Here we consider 7 films that contain calcium and report their electron affinity and band gap, which were calculated at the HSEsol level with VASP 6.6.1. The geometries were taken from an earlier relaxation with PBE.

| crystal | crystal structure | film | electron affinity (eV) | band gap (eV) |
|---|---|---|---|---|
| CaMgS2(10-10) | R-3m | 5.6 Å | 2.305 | 2.99 |
| CaTi2O5(010) | Pmmn | 17.6 Å | 3.385 | 4.45 |
| CaMgSn2O6(0001) | – | 10 Å, Ca at the surface | 0.977 | 3.82 |
| CaGa2P2(11-20) | P6_3/mmc | 7.7 Å | 3.414 | 0.57 |
| Sr3Ca2O5(001) | – | 13 Å, Ca at the surface | 1.274 | 4.05 |
| CaHfTeO2(100) | I4mm | 7.6 Å | 1.680 | 1.80 |
| CaV2O6(010) | C2/m | 7.3 Å | 4.012 | 4.41 |

In terms of band gap, the table spans from CaGa2P2(11-20), at 0.57 eV, up to CaTi2O5(010), at 4.45 eV. For these crystals, the band gap and the electron affinity appear to vary independently of one another.